Fermi velocity and density of states near the Fermi level of crystals of two elements

Calculated with PBE in CP2K 2026.2: Fermi velocity and density of states near the Fermi level for 14 crystals of two elements. Relaxation of the structures was done earlier, with PBEsol. The mean atomic mass is fixed by the formula and is not a result of the runs.

| crystal | structure | mean Fermi velocity (×10⁵ m/s) | DOS within 0.2 eV of the Fermi level (states/eV per atom) | mean atomic mass (u) |
|---|---|---|---|---|
| PdSe | rock salt | 9.54 | 0.560 | 92.70 |
| PdBi | NiAs type | 8.43 | 0.467 | 157.70 |
| IrRu | R-3m | 7.27 | 0.880 | 146.64 |
| NbW | Cmme | 6.39 | 0.621 | 138.37 |
| LiAl | Fd-3m | 5.52 | 0.176 | 16.96 |
| MnSe | NiAs type | 4.32 | 0.590 | 66.95 |
| NiIr3 | P4/mmm | 4.16 | 1.084 | 158.84 |
| TiNb | Cmmm | 3.73 | 1.641 | 70.39 |
| CoRh | WC type | 3.56 | 1.126 | 80.92 |
| CrN | NiAs type | 3.54 | 0.730 | 33.00 |
| MnCo2 | P-3m1 | 2.88 | 1.543 | 57.60 |
| TiRh | WC type | 2.67 | 1.453 | 75.39 |
| CuRh | Pmmn | 2.45 | 1.296 | 83.23 |
| CoO | rock salt | 1.07 | 1.872 | 37.47 |

Fermi velocity tends to be lower where density of states near the Fermi level is higher. Compare IrRu and MnSe. IrRu has a higher density of states near the Fermi level (0.880 states/eV per atom vs 0.590 states/eV per atom), but its Fermi velocity is higher: 7.27 ×10⁵ m/s vs 4.32 ×10⁵ m/s.